Table of longitudinal speed of sound, bulk modulus and volume per atom for crystals that contain zirconium

Below are 7 crystals that contain zirconium, each with its longitudinal speed of sound, bulk modulus and volume per atom as calculated with MACE-MPA-0 in MACE 0.3.16.

| crystal | structure | longitudinal speed of sound (km/s) | bulk modulus (GPa) | volume per atom (Å³) |
|---|---|---|---|---|
| BaZrSeO2 | P4/mmm | 5.29 | 90.0 | 20.29 |
| Zr3HfO8 | C222 | 6.12 | 156.3 | 14.82 |
| CaZr2PbO6 | Cmmm | 6.39 | 150.3 | 14.17 |
| Zr3Sn3N8 | Imm2 | 5.93 | 147.2 | 13.77 |
| Zr2HfSiO8 | C222 | 6.68 | 176.7 | 13.08 |
| Zr3NbW2N6 | Cm | 6.41 | 270.1 | 11.57 |
| Zr2VCN2 | Imm2 | 7.68 | 224.0 | 11.43 |

Crystals with a larger volume per atom mostly have a lower longitudinal speed of sound. Compare Zr3HfO8 and Zr3Sn3N8. The volume per atom of Zr3HfO8 is larger, 14.82 Å³ against 13.77 Å³, but its longitudinal speed of sound is higher: 6.12 km/s against 5.93 km/s. If we group by whether the crystals contain oxygen, the 4 that do average 15.59 Å³ in volume per atom, and the others 12.26 Å³.